# Silicon-doped crystals: substitution energy and distance to the site's neighbours

The following table gives substitution energy and distance to the site's neighbours for 10 silicon-doped crystals, as calculated by SevenNet at the SevenNet-l3i5+D3(BJ) level.

\begin{tabular}{lrrrr}
\hline
crystal & crystal structure & defect & substitution energy (eV) & mean distance to neighbours (Å) \\
\hline
Al2GaInN4 & Pm & Si-doped, cell of 32 atoms & -1.44 & 1.777 \\
InGaZnO4 & R3m & Si-doped, cell of 28 atoms & -1.16 & 1.773 \\
Pd3P2S8 & P-3m1 & Si-doped, cell of 26 atoms & -0.54 & 2.138 \\
InS & P6\_3/mmc & Si-doped, cell of 32 atoms & 0.42 & 2.321 \\
Ga3InS4 & P3m1 & Si-doped, cell of 32 atoms & 0.47 & 2.287 \\
BP & I-4m2 & Si-doped, +1.6\% biaxial strain in the (001) plane, cell of 32 atoms & 0.95 & 2.034 \\
AlAs & zinc blende & Si-doped, cell of 32 atoms & 1.11 & 2.389 \\
AlInO3 & P6\_3/mmc & Si-doped, cell of 30 atoms & 2.04 & 1.775 \\
Ca3BN3 & P4/mmm & Si-doped, cell of 28 atoms & 4.78 & 1.867 \\
SrTiO3 & cubic perovskite & Si-doped, cell of 40 atoms & 9.80 & 2.179 \\
\hline
\end{tabular}

Among the crystals listed, distance to the site's neighbours is largest for Si-doped AlAs and smallest for Si-doped InGaZnO4, with 2.389 Å and 1.773 Å respectively. Substitution energy and distance to the site's neighbours show no clear relation in this table. The 3 crystals that contain sulfur have a mean distance to the site's neighbours of 2.249 Å. For the others, the mean is 1.971 Å.

Neutral defects only. Atoms added or removed are exchanged with the pure elements.